**C-axis product of resistivity and mean free path, Drude plasma energy and Debye temperature of crystals of space group R-3m**

Logged here are 9 crystals of space group R-3m with their c-axis product of resistivity and mean free path, Drude plasma energy and Debye temperature, computed at the PBEsol level using the unnamed plane-wave code.

```json
[
  {"crystal": "TaAlC2", "c-axis product of resistivity and mean free path (×10⁻¹⁶ Ω m²)": 17.83, "Drude plasma energy (eV)": 4.958, "elastic Debye temperature (K)": 608},
  {"crystal": "VAlC2", "c-axis product of resistivity and mean free path (×10⁻¹⁶ Ω m²)": 16.34, "Drude plasma energy (eV)": 4.689, "elastic Debye temperature (K)": 908},
  {"crystal": "Ta2Al3Ni", "c-axis product of resistivity and mean free path (×10⁻¹⁶ Ω m²)": 14.09, "Drude plasma energy (eV)": 3.467, "elastic Debye temperature (K)": 492},
  {"crystal": "Zr3Mo2", "c-axis product of resistivity and mean free path (×10⁻¹⁶ Ω m²)": 7.32, "Drude plasma energy (eV)": 4.248, "elastic Debye temperature (K)": 311},
  {"crystal": "Ti2GaC", "c-axis product of resistivity and mean free path (×10⁻¹⁶ Ω m²)": 39.19, "Drude plasma energy (eV)": 3.900, "elastic Debye temperature (K)": 592},
  {"crystal": "NbW4", "c-axis product of resistivity and mean free path (×10⁻¹⁶ Ω m²)": 8.34, "Drude plasma energy (eV)": 7.236, "elastic Debye temperature (K)": 371},
  {"crystal": "Ti3Mo2", "c-axis product of resistivity and mean free path (×10⁻¹⁶ Ω m²)": 6.69, "Drude plasma energy (eV)": 4.301, "elastic Debye temperature (K)": 381},
  {"crystal": "NbAlC2", "c-axis product of resistivity and mean free path (×10⁻¹⁶ Ω m²)": 17.34, "Drude plasma energy (eV)": 4.878, "elastic Debye temperature (K)": 746},
  {"crystal": "TiTaSi2", "c-axis product of resistivity and mean free path (×10⁻¹⁶ Ω m²)": 13.30, "Drude plasma energy (eV)": 4.444, "elastic Debye temperature (K)": 340}
]
```

C-axis product of resistivity and mean free path runs from 6.69 ×10⁻¹⁶ Ω m² for Ti3Mo2 up to 39.19 ×10⁻¹⁶ Ω m² for Ti2GaC. Where the Debye temperature is higher, the c-axis product of resistivity and mean free path is mostly larger as well, though not in every case. Compare VAlC2 and Ti2GaC. Although VAlC2 has the higher Debye temperature (908 K, with 592 K for Ti2GaC), its c-axis product of resistivity and mean free path is smaller, at 16.34 ×10⁻¹⁶ Ω m² against 39.19 ×10⁻¹⁶ Ω m². The c-axis product of resistivity and mean free path climbs steadily down the group in VAlC2 16.34 ×10⁻¹⁶ Ω m², NbAlC2 17.34 ×10⁻¹⁶ Ω m², TaAlC2 17.83 ×10⁻¹⁶ Ω m², the rest of the formula staying the same. Mean c-axis product of resistivity and mean free path: 22.67 ×10⁻¹⁶ Ω m² for the 4 crystals that contain carbon, 9.95 ×10⁻¹⁶ Ω m² for all the others.